### Results for tantalum-doped crystals that contain sulfur: change in volume per atom and distance to the site's neighbours

Runs in the unnamed plane-wave code with r2SCAN gave the change in volume per atom and distance to the site's neighbours of the 6 tantalum-doped crystals that contain sulfur listed in the table.

| crystal | crystal structure | defect | change in volume (%) | mean distance to neighbours (Å) |
|---|---|---|---|---|
| Cu2ZnSnS4 | I-4 | Ta-doped, cell of 32 atoms | −0.7 | 2.3499 |
| V2AuPdS4 | P-3m1 | Ta-doped, cell of 32 atoms | 1.7 | 2.4122 |
| ZnS | zinc blende | Ta-doped, cell of 54 atoms | 1.0 | 2.4133 |
| TiS2 | Fd-3m | Ta-doped, cell of 48 atoms | 0.2 | 2.4428 |
| MgZr2PbS6 | Pmm2 | Ta-doped, cell of 30 atoms | −0.5 | 2.4189 |
| Nb3S4 | P6_3/m | Ta-doped, cell of 28 atoms | −0.1 | 2.6131 |

The distance to the site's neighbours and the change in volume per atom did not follow each other in any clear way here. Similar distance to the site's neighbours did not mean similar change in volume per atom here. For Ta-doped V2AuPdS4 and Ta-doped MgZr2PbS6 the distance to the site's neighbours was 2.4122 Å and 2.4189 Å, while the change in volume per atom was 1.7 % and −0.5 %.